Calculated phonon-limited resistivity at 300 K and Debye temperature for crystals of three elements

This entry records phonon-limited resistivity at 300 K and Debye temperature for 17 crystals of three elements. None of the values are measured: each comes from a PBEsol calculation in the unnamed plane-wave code.

| crystal | resistivity from phonons at 300 K (μΩ cm) | elastic Debye temperature (K) |
|---|---|---|
| Ba3MgO (Pm-3m) | 73 | 175 |
| InAu2Pd (P4/mmm) | 13 | 186 |
| InAg6Sn (P-6m2) | 8 | 226 |
| TiTaW2 (Heusler) | 11 | 283 |
| Cu3AgPt2 (P3m1) | 3 | 316 |
| ZrTaGe2 (R-3m) | 46 | 320 |
| Ta2IrW (Heusler) | 27 | 326 |
| AgRhIr2 (P3m1) | 8 | 350 |
| TiTaRu2 (Heusler) | 35 | 352 |
| HfNbN (P3m1) | 34 | 445 |
| Ti5Al4Cu (P4/mmm) | 24 | 525 |
| Ti2GaC (R-3m) | 15 | 592 |
| HfTiN2 (P-6m2) | 18 | 598 |
| TiNbSi4 (Amm2) | 30 | 619 |
| Ti3AlN2 (P6_3/mmc) | 54 | 776 |
| V3CN2 (Amm2) | 23 | 828 |
| Ti3VC4 (I4/mmm) | 26 | 964 |

The highest phonon-limited resistivity at 300 K in the table belongs to Ba3MgO (73 μΩ cm), and the lowest to Cu3AgPt2 (3 μΩ cm). No obvious pattern links the phonon-limited resistivity at 300 K of these crystals to their Debye temperature. Splitting the table, the 3 crystals that contain silver average 6 μΩ cm in phonon-limited resistivity at 300 K, and the rest average 31 μΩ cm.